I used GPAW with HSE06@PBE to calculate the minimum direct gaps for 9 crystals of space group R3m. The table gives the values I obtained. The atomic positions and cell shapes come from a relaxation that I had done before with PBE. The column with the mean atomic mass only depends on the formula, so it is not a calculated result.

| crystal | mean atomic mass (u) | minimum direct gap (eV) |
|---|---|---|
| CdPbTeS | 119.8 | 1.3 |
| ZnCdTe2 | 108.2 | 1.3 |
| MgHgSe2 | 95.7 | 1.0 |
| BaHfO2F2 | 64.3 | 6.4 |
| NaAgBrCl | 61.6 | 3.6 |
| InGaZnO4 | 44.8 | 2.9 |
| K2TaNbO6 | 44.8 | 4.1 |
| SiGeSn2O8 | 38.8 | 4.1 |
| NaNO3 | 17.0 | 4.7 |

There is a rough trend in the table. The crystals with a larger minimum direct gap usually have a lower mean atomic mass. I noticed at least one case that does not fit. With 6.4 eV, the minimum direct gap of BaHfO2F2 is larger than the 2.9 eV of InGaZnO4, but the mean atomic mass of BaHfO2F2 is higher, at 64.3 u against 44.8 u.

Calculations of this kind say nothing about whether all of these crystals can be made, and a few of them have only been described on paper.